## The density of states near the Fermi level, change in volume per atom and distance to the site's neighbours of point defects in crystals that contain oxygen

This step of the workflow collects the density of states near the Fermi level, change in volume per atom and distance to the site's neighbours of 8 point defects in crystals that contain oxygen, each calculated with PBE using VASP.

| crystal | crystal structure | defect | DOS within 0.4 eV of the Fermi level (states/eV per atom) | change in volume (%) | mean distance to neighbours (Å) |
|---|---|---|---|---|---|
| BaTi2As2O | P4/mmm | Y-doped, cell of 24 atoms | 0.63 | -4.435 | 3.785 |
| Sr2MnFeO6 | Fm-3m | Cu-doped, cell of 40 atoms | 0.37 | 0.155 | 2.010 |
| MnO | rock salt | Sb-doped, cell of 32 atoms | 0.27 | 4.633 | 2.314 |
| TiNbIr2O8 | Cmmm | F-doped, cell of 24 atoms | 0.30 | 1.132 | 2.128 |
| HfV2MoO8 | Cmmm | Ti-doped, cell of 24 atoms | 0.41 | 0.753 | 1.995 |
| LiInMo3O8 | P3m1 | Ta-doped, cell of 26 atoms | 0.10 | 1.160 | 2.044 |
| NaPd3O4 | Pm-3n | Hf-doped, cell of 32 atoms | 0.25 | 2.028 | 2.263 |
| TiCrO4 | Cmmm | V-doped, cell of 24 atoms | 0.32 | -0.998 | 1.906 |

As a general tendency, the change in volume per atom and the density of states near the Fermi level move in opposite directions: crystals whose change in volume per atom is larger usually have a lower density of states near the Fermi level. This does not hold for Sb-doped MnO and Ta-doped LiInMo3O8. Although Sb-doped MnO has the larger change in volume per atom of the two (4.633 % against 1.160 %), its density of states near the Fermi level is higher, at 0.27 states/eV per atom against 0.10 states/eV per atom.

A further exception concerns Ti-doped HfV2MoO8 and V-doped TiCrO4. Ti-doped HfV2MoO8 has the larger change in volume per atom of the two (0.753 % against -0.998 %), yet its density of states near the Fermi level of 0.41 states/eV per atom is higher than the 0.32 states/eV per atom of V-doped TiCrO4. Taken together, the 3 crystals in the table that contain titanium have a mean density of states near the Fermi level of 0.42 states/eV per atom. For the other crystals, the mean is 0.28 states/eV per atom. The two ends of the density of states near the Fermi level column are Y-doped BaTi2As2O, whose value of 0.63 states/eV per atom is the highest, and Ta-doped LiInMo3O8, whose value of 0.10 states/eV per atom is the lowest.